## Crystals that contain tin: volume per atom and density

The table lists the volume per atom and density of 13 crystals that contain tin, calculated with PBEsol in the unnamed plane-wave code.

```
crystal              volume per atom (Å³)  density (g/cm³)
Au8Sn (I4/mmm)                       17.6            17.76
AuSnSb (P2_13)                       24.3             9.94
InNi6Sn (P-6m2)                      12.4             9.77
Cu2Sn3 (P6_3/mmc)                    20.3             7.91
SnPb3Te4 (Cmmm)                      32.9             7.90
Si3Sn4Pb9 (P3m1)                     34.9             7.20
ZnSn3O4 (Cmmm)                       14.1             7.16
Ge2SnC3 (Cc)                         13.1             6.32
BaSrZrSnO6 (I4/mmm)                  14.0             6.29
Sr2ZrSnO6 (Amm2)                     13.7             5.81
GeSn (P-3m1)                         28.7             5.54
Ge3Sn3P8 (P-6)                       25.7             3.80
LiMg14Sn (Amm2)                      22.2             2.18
```

The density ranges from 2.18 g/cm³ for LiMg14Sn to 17.76 g/cm³ for Au8Sn. Comparing density with volume per atom across the table reveals no clear trend. Density equals the mean atomic mass divided by the volume per atom. With the mass in u and the volume in Å³, the quotient is multiplied by 1.6605 to give g/cm³.